Crystals that contain oxygen, calculated effective hole mass, effective electron mass and minimum direct gap

This table holds calculated values of the effective hole mass, effective electron mass and minimum direct gap for 6 crystals that contain oxygen. All calculations used PBEsol+U and were run in SIESTA 5.4.2. The relaxation of the structures was carried out with r2SCAN, before the calculations reported here.

```
crystal     structure  hole mass (mₑ)  electron mass (mₑ)  minimum direct gap (eV)
TiO2             C2/m             3.5                2.55                     3.33
SrCa2Ti3O9       Amm2             1.2                0.73                     2.66
TaNbSb2O10         Pm             1.9                0.52                     1.76
TaNbV2O10          Pm             2.0                0.76                     1.42
TaNbAs2O10         Pm             1.7                0.37                     1.08
CuAgSb2O4      Pmn2_1             3.0                0.75                     0.49
```

The largest effective electron mass belongs to TiO2, at 2.55 mₑ. The smallest belongs to TaNbAs2O10, at 0.37 mₑ. The effective hole mass and the effective electron mass broadly follow each other in this table: where one is larger, the other is mostly larger. Compare TaNbSb2O10 and SrCa2Ti3O9: TaNbSb2O10 has a larger effective hole mass, 1.9 mₑ against 1.2 mₑ, and still its effective electron mass of 0.52 mₑ is smaller than the 0.73 mₑ of SrCa2Ti3O9. Splitting the table helps here: 3 crystals contain niobium, with a mean effective electron mass of 0.55 mₑ, while the other crystals average 1.34 mₑ.